This table lists 13 crystals that contain silicon with their mean nearest-neighbour distance and formation energy. All values were calculated with PET-OMat-S in UPET 0.3.1.

```json
[
  {"crystal": "PtSi4", "structure": "P4/nbm", "mean nearest-neighbour distance (Å)": 2.52, "formation energy (eV/atom)": -0.14},
  {"crystal": "TiSi2SnC2", "structure": "P3m1", "mean nearest-neighbour distance (Å)": 2.08, "formation energy (eV/atom)": 0.10},
  {"crystal": "RuMo3Si8", "structure": "Cmmm", "mean nearest-neighbour distance (Å)": 2.50, "formation energy (eV/atom)": -0.19},
  {"crystal": "La2AuPt3SiSn3", "structure": "P1", "mean nearest-neighbour distance (Å)": 2.69, "formation energy (eV/atom)": -0.80},
  {"crystal": "Mg4SiSn3As8", "structure": "P3m1", "mean nearest-neighbour distance (Å)": 2.53, "formation energy (eV/atom)": -0.23},
  {"crystal": "Hf2CoNi3Si4", "structure": "Cm", "mean nearest-neighbour distance (Å)": 2.38, "formation energy (eV/atom)": -0.74},
  {"crystal": "VSi2", "structure": "P6_222", "mean nearest-neighbour distance (Å)": 2.49, "formation energy (eV/atom)": -0.48},
  {"crystal": "LaIrSi3", "structure": "I4mm", "mean nearest-neighbour distance (Å)": 2.55, "formation energy (eV/atom)": -0.86},
  {"crystal": "CoNi2Si6", "structure": "Cmmm", "mean nearest-neighbour distance (Å)": 2.32, "formation energy (eV/atom)": -0.41},
  {"crystal": "HfPtSi", "structure": "Pnma", "mean nearest-neighbour distance (Å)": 2.57, "formation energy (eV/atom)": -1.10},
  {"crystal": "SiSn3S8", "structure": "C2", "mean nearest-neighbour distance (Å)": 2.30, "formation energy (eV/atom)": -0.37},
  {"crystal": "MnNiRhSi", "structure": "F-43m", "mean nearest-neighbour distance (Å)": 2.53, "formation energy (eV/atom)": -0.43},
  {"crystal": "MoSiC2", "structure": "P-4m2", "mean nearest-neighbour distance (Å)": 1.94, "formation energy (eV/atom)": 0.36}
]
```

Crystals with a higher formation energy mostly have a smaller mean nearest-neighbour distance, though not every pair follows this. Not every pair follows this. Mg4SiSn3As8 has a higher formation energy than Hf2CoNi3Si4, -0.23 eV/atom against -0.74 eV/atom, yet its mean nearest-neighbour distance is larger: 2.53 Å against 2.38 Å. The highest formation energy in the table belongs to MoSiC2, at 0.36 eV/atom, and the lowest to HfPtSi, at -1.10 eV/atom.